**Computed values for crystals that contain aluminium: volume per atom and effective electron mass**

The following table contains the volume per atom and effective electron mass of 9 crystals that contain aluminium. None of the values are measured. They were obtained from calculations with r2SCAN in VASP.

```
crystal	volume per atom (Å³)	electron mass (mₑ)
Sc3AlN4 (P-43m)	13.451	0.5
Al2AsP (P-4m2)	21.631	0.3
Al6AsN5 (P31m)	11.885	0.3
AlGa3As3P (Amm2)	22.132	0.1
La3AlO6 (Cmc2_1)	15.507	1.3
CdAl2O4 (spinel)	10.529	0.3
CsAlBr2Cl2 (R3m)	30.791	0.4
ZnAl2SnN4 (Pm)	11.926	0.2
Al5InN6 (P3m1)	11.200	0.4
```

No clear connection between the effective electron mass and the volume per atom can be seen among these crystals. The largest effective electron mass in the table belongs to La3AlO6 (1.3 mₑ), while AlGa3As3P has the smallest (0.1 mₑ).